# Calculated density of states near the Fermi level and volume per atom for a set of crystals that contain antimony

The density of states near the Fermi level and volume per atom shown below for 9 crystals that contain antimony were calculated with PBEsol, with every run done in VASP 6.6.1.

| crystal | structure | DOS within 0.2 eV of the Fermi level (states/eV per atom) | volume per atom (Å³) |
|---|---|---|---|
| TmSb | rock salt | 4.7 | 28.67 |
| Ni6SbTe2 | I4mm | 0.7 | 14.82 |
| MgSiSb2 | P4/mmm | 0.5 | 22.21 |
| CoNiSb2O6 | P4mm | 0.5 | 11.08 |
| InBSbAs | R3m | 0.4 | 20.77 |
| Al2SbP3 | P3m1 | 0.3 | 23.29 |
| Sb2PClO | P4/nmm | 0.2 | 20.38 |
| SrAg4SbP | R3m | 0.2 | 20.82 |
| In2SbP | P3m1 | 0.1 | 29.83 |

In2SbP and TmSb mark the lower and upper limits of the density of states near the Fermi level, with 0.1 states/eV per atom and 4.7 states/eV per atom respectively. Across the table, the volume per atom does not follow the density of states near the Fermi level in any obvious way.